Elastic constant C11, maximum zone-centre phonon frequency without LO shift and elastic constant C44 across crystals of space group I4/mmm

Here we have 9 crystals of space group I4/mmm. For each one, the elastic constant C11, maximum zone-centre phonon frequency without LO shift and elastic constant C44 were calculated with PET-OMAD-S in UPET 0.3.1.

| crystal | C11 (GPa) | max. phonon at Γ, no LO shift (cm⁻¹) | C44 (GPa) |
|---|---|---|---|
| Cd2SnSe3 | 95.01 | 157.49 | 19.48 |
| Ca4Sb2O | 102.00 | 345.99 | 27.95 |
| Ca4As2O | 127.74 | 427.76 | 39.03 |
| YIn2BN4 | 170.30 | 962.99 | 40.82 |
| Ca4P2O | 140.36 | 461.10 | 41.11 |
| Mg2HgO3 | 251.20 | 538.86 | 50.24 |
| TiGa3 | 186.70 | 266.23 | 66.95 |
| Ti2WN3 | 473.43 | 598.74 | 76.18 |
| HfTa2C3 | 487.30 | 661.61 | 119.86 |

- Put the elastic constant C11 next to the maximum zone-centre phonon frequency without LO shift. Where the elastic constant C11 is higher, the maximum zone-centre phonon frequency without LO shift is mostly higher as well.
- Compare Mg2HgO3 with YIn2BN4. The elastic constant C11 is 251.20 GPa for Mg2HgO3 and 170.30 GPa for YIn2BN4. The maximum zone-centre phonon frequency without LO shift is 538.86 cm⁻¹ for Mg2HgO3 and 962.99 cm⁻¹ for YIn2BN4. So here the trend breaks, since the maximum zone-centre phonon frequency without LO shift of Mg2HgO3 is lower.
- One more exception involves TiGa3 and Ca4As2O. On elastic constant C11, TiGa3 is ahead with the higher value: 186.70 GPa against 127.74 GPa. On maximum zone-centre phonon frequency without LO shift, though, TiGa3 comes out lower: 266.23 cm⁻¹ against 427.76 cm⁻¹.
- YIn2BN4 has the highest maximum zone-centre phonon frequency without LO shift here, 962.99 cm⁻¹. Cd2SnSe3 has the lowest, 157.49 cm⁻¹.